The table below lists the formation energy, density of states near the Fermi level and mean nearest-neighbour distance of 11 crystals that contain aluminium, calculated with r2SCAN in VASP.

```
crystal     structure  formation energy (eV/atom)  DOS within 0.2 eV of the Fermi level (states/eV per atom)  mean nearest-neighbour distance (Å)
Al5GeSn2         P3m1                       0.206                                                      0.376                               2.6981
MgAl2GeC         P3m1                       0.076                                                      0.121                               2.2758
Cr2AlB       P6_3/mmc                       0.025                                                      0.793                               2.1574
GaAlAs2          R-3m                      -0.140                                                      0.478                               2.6393
YAl3Sb4          Pmm2                      -0.153                                                      0.325                               2.7242
Al3SbAsN         P3m1                      -0.300                                                      0.131                               2.2279
Al3Co4Si           R3                      -0.415                                                      0.759                               2.3141
ZrAl             Cmcm                      -0.529                                                      0.596                               2.7638
Al4SbAsN2       P-42m                      -0.572                                                      0.226                               2.1007
Al4CoPtRh2       Cmmm                      -0.990                                                      0.267                               2.5408
K2Al2TeSO2       Pmm2                      -1.641                                                      0.164                               2.1975
```

In terms of formation energy, the extremes are Al5GeSn2 (0.206 eV/atom) and K2Al2TeSO2 (-1.641 eV/atom). The mean nearest-neighbour distance does not appear to follow the formation energy in any consistent way here.